Below are the volume per atom, elastic constant C44, elastic constant C12 and maximum atomic spin moment of 8 crystals of the Cu3Au type. All values were calculated at the r2SCAN level with VASP.

```
crystal  volume per atom (Å³)  C44 (GPa)  C12 (GPa)  max. spin moment of an atom (μB)
Mn3Pb                    18.2         32      51.34                              3.94
MnCu3                    12.5         80     117.97                              4.01
ScNi3                    12.4        100     124.58                              0.30
Fe3Ge                    12.3        110     134.85                              2.71
Co3Au                    12.7        120     146.48                              2.01
GaFe3                    12.1        129     160.54                              2.55
AlFe3                    12.1        138     170.20                              2.54
Co3Ni                    10.7        168     190.36                              1.93
```

On the whole, the volume per atom runs against the elastic constant C44: where the elastic constant C44 is higher, the volume per atom is usually smaller. This does not hold for Co3Au and ScNi3. Although the elastic constant C44 of Co3Au is higher (120 GPa compared with 100 GPa), its volume per atom is larger (12.7 Å³ compared with 12.4 Å³). At the upper end of the volume per atom values is Mn3Pb with 18.2 Å³. At the lower end is Co3Ni with 10.7 Å³.